Using rSCAN in VASP 6.6.1, the minimum direct gap and ionisation energy were calculated for 6 sheets that contain tellurium, and the results are tabulated below. Structures come from an earlier relaxation with PBE+D3(BJ).

```
crystal                        form  minimum direct gap (eV)  ionisation energy (eV)
Sb2Te3                 single layer                      1.0                    5.05
Bi4Te2Se3S                 2 layers                      0.6                    5.47
Bi2Te3                 single layer                      1.5                    5.62
BiSbTe2Se              single layer                      1.3                    5.31
Bi2Te2Se    turned 180°, Te over Te                      1.1                    5.41
CuTeBr                     2 layers                      1.2                    5.36
```

Of all the entries, Bi2Te3 has the largest minimum direct gap, at 1.5 eV. The smallest minimum direct gap, 0.6 eV, is found for Bi4Te2Se3S. In this table the minimum direct gap and the ionisation energy show no clear relation.